**Values of Poisson's ratios for crystals of four elements**

For 11 crystals of four elements, the Poisson's ratios were computed with MACE-MPA-0 using MACE, and the results are given in the table. Values of the mean atomic mass come from the chemical formula alone and are not outputs of the calculations.

| crystal | mean atomic mass (u) | Poisson's ratio |
|---|---|---|
| NaGa2AgTe4 (I-4) | 98 | 0.3532 |
| Ni2Ru5Si2Ge2 (P3m1) | 75 | 0.4277 |
| Cd2Ag3BiO6 (C2/m) | 71 | 0.3766 |
| CoNiRu2Si4 (Pm) | 54 | 0.2799 |
| ZrNi3Si3Ge (Pm) | 53 | 0.3571 |
| YNbCd2O6 (Cc) | 50 | 0.4132 |
| TiAl2CoNi2 (Amm2) | 46 | 0.3473 |
| La5Y3H8O8 (P-4m2) | 46 | 0.2729 |
| YSc2InN4 (P4/mmm) | 44 | 0.2191 |
| Sc2AlIn2N5 (R3m) | 42 | 0.2683 |
| HfTi2MoO8 (C2/m) | 42 | 0.3209 |

A higher Poisson's ratio tends to go with a higher mean atomic mass, although the relation is not strict. The tendency does not hold for YNbCd2O6 and NaGa2AgTe4: YNbCd2O6 has the higher Poisson's ratio of the two, 0.4132 against 0.3532, but its mean atomic mass, 50 u, is lower than that of NaGa2AgTe4, 98 u.